# Computed formation energy and mean nearest-neighbour distance of selected crystals of space group P3m1 that contain sulfur

For 6 crystals of space group P3m1 that contain sulfur, the table lists formation energy and mean nearest-neighbour distance as calculated at the PBE+D3(BJ) level in VASP 6.6.1.

\begin{tabular}{lrr}
\hline
crystal & formation energy (eV/atom) & mean nearest-neighbour distance (Å) \\
\hline
Nb3ReSe4S4 & -0.82 & 2.4982 \\
MgCdSeS & -0.98 & 2.5176 \\
Pt4Te3Se4S & -0.38 & 2.5356 \\
WTeS & -0.44 & 2.5471 \\
TiSn3Se5S3 & -0.59 & 2.6167 \\
Sn5Te4Se5S & -0.24 & 2.7956 \\
\hline
\end{tabular}

Sn5Te4Se5S has the largest mean nearest-neighbour distance in the table, at 2.7956 Å, and Nb3ReSe4S4 the smallest, at 2.4982 Å. As a rule, a larger mean nearest-neighbour distance goes with a higher formation energy in this table, with some exceptions. TiSn3Se5S3 goes against this. Its mean nearest-neighbour distance is larger than that of Pt4Te3Se4S (2.6167 Å against 2.5356 Å), yet its formation energy is lower (-0.59 eV/atom against -0.38 eV/atom).

Some of these crystals exist only on paper, and calculations of this kind do not show which of them can be made.